Films with (11-20) faces: electron affinity, ionisation energy and minimum direct gap

Each row gives electron affinity, ionisation energy and minimum direct gap for one of 10 films with (11-20) faces. The values come from AM05 calculations in SIESTA. The geometries used here come from a prior PBEsol relaxation.

```
crystal,crystal structure,film,electron affinity (eV),ionisation energy (eV),minimum direct gap (eV)
AlGaB2N4(11-20),P3m1,5.7 Å,2.868,5.04,2.17
Cd2Hg2Te3Se(11-20),P3m1,4.5 Å,3.230,5.38,2.15
AlGa2In2As5(11-20),R3m,4.1 Å,3.421,5.15,1.88
YInTeSe(11-20),R3m,6.3 Å,2.985,4.12,1.28
ScZn2Te3H(11-20),P-6m2,7.8 Å,4.320,5.10,0.78
In2AsN(11-20),P3m1,5.8 Å,4.354,4.80,0.65
GaIn2Sb3(11-20),P3m1,6.8 Å,4.298,4.45,0.56
Al2GaIn2As5(11-20),R3m,6.2 Å,4.636,5.00,0.51
AlWN2(11-20),P3m1,5.9 Å,3.379,3.72,0.40
GaCuTeS(11-20),R3m,6.0 Å,4.476,4.80,0.38
```

The electron affinity and the minimum direct gap tend to move in opposite directions in this table. An exception: ScZn2Te3H(11-20) has a larger electron affinity than AlWN2(11-20) (4.320 eV against 3.379 eV), yet its minimum direct gap of 0.78 eV is larger than the 0.40 eV of AlWN2(11-20). Of all crystals listed, AlGaB2N4(11-20) has the largest minimum direct gap (2.17 eV) and GaCuTeS(11-20) the smallest (0.38 eV).